Below are 8 crystals of three elements with their formation energy and volume per atom. The values come from LDA calculations run in VASP.

\begin{tabular}{lrr}
\hline
crystal & formation energy (eV/atom) & volume per atom (Å³) \\
\hline
RbMgF3 (cubic perovskite) & -3.55 & 12.6 \\
AgAuSn2 (Imm2) & -0.12 & 21.9 \\
CaCdGe (P-62m) & -0.58 & 21.5 \\
SiGe3S8 (R-3m) & -0.44 & 18.2 \\
CoAs6Te2 (P-62m) & 0.19 & 20.3 \\
Pb3TeSe2 (P2/m) & -0.47 & 29.4 \\
WSeO6 (P6/mmm) & -1.43 & 13.6 \\
SrNbO3 (P4/mbm) & -3.29 & 12.6 \\
\hline
\end{tabular}

As a rule here, the volume per atom is larger in crystals whose formation energy is higher. Compare CoAs6Te2 with Pb3TeSe2. With 0.19 eV/atom against -0.47 eV/atom, CoAs6Te2 has the higher formation energy. Its volume per atom, however, is smaller, at 20.3 Å³ against 29.4 Å³.

As a rule, LDA gives slightly too small volumes and hence slightly too high densities.